### Calculated minimum direct gap and electron affinity for films that contain selenium

This table holds calculated values of the minimum direct gap and electron affinity for 8 films that contain selenium. The calculations were done in VASP at the HSE06+D3(BJ) level. Before these calculations, the structures were relaxed with a different method, PBEsol.

```json
[
  {"crystal": "Sn3Se2O4(001)", "crystal structure": "–", "film": "8 Å, Se at the surface", "minimum direct gap (eV)": 1.4, "electron affinity (eV)": 5.1},
  {"crystal": "GaInSeS(100)", "crystal structure": "Pmn2_1", "film": "7.7 Å", "minimum direct gap (eV)": 2.0, "electron affinity (eV)": 4.3},
  {"crystal": "Cd2HgSeS2(11-20)", "crystal structure": "P3m1", "film": "8.4 Å", "minimum direct gap (eV)": 2.1, "electron affinity (eV)": 4.2},
  {"crystal": "ZnCd4Se2S3(100)", "crystal structure": "Imm2", "film": "4.1 Å", "minimum direct gap (eV)": 3.1, "electron affinity (eV)": 3.4},
  {"crystal": "GaCuSe2(110)", "crystal structure": "I-42d", "film": "3.9 Å", "minimum direct gap (eV)": 2.9, "electron affinity (eV)": 3.3},
  {"crystal": "Mg4TeSe3(010)", "crystal structure": "Cm", "film": "6.5 Å", "minimum direct gap (eV)": 3.6, "electron affinity (eV)": 3.0},
  {"crystal": "Bi2SeO2(101)", "crystal structure": "I4/mmm", "film": "11.1 Å", "minimum direct gap (eV)": 2.2, "electron affinity (eV)": 3.0},
  {"crystal": "BaSe(001)", "crystal structure": "rock salt", "film": "13.1 Å", "minimum direct gap (eV)": 2.7, "electron affinity (eV)": 2.1}
]
```

Crystals with a larger minimum direct gap mostly have a smaller electron affinity, although this is a tendency rather than a strict rule. Compare ZnCd4Se2S3(100) with Bi2SeO2(101). Although the minimum direct gap of ZnCd4Se2S3(100) (3.1 eV) is larger than that of Bi2SeO2(101) (2.2 eV), the electron affinity of ZnCd4Se2S3(100) (3.4 eV) is larger than that of Bi2SeO2(101) (3.0 eV).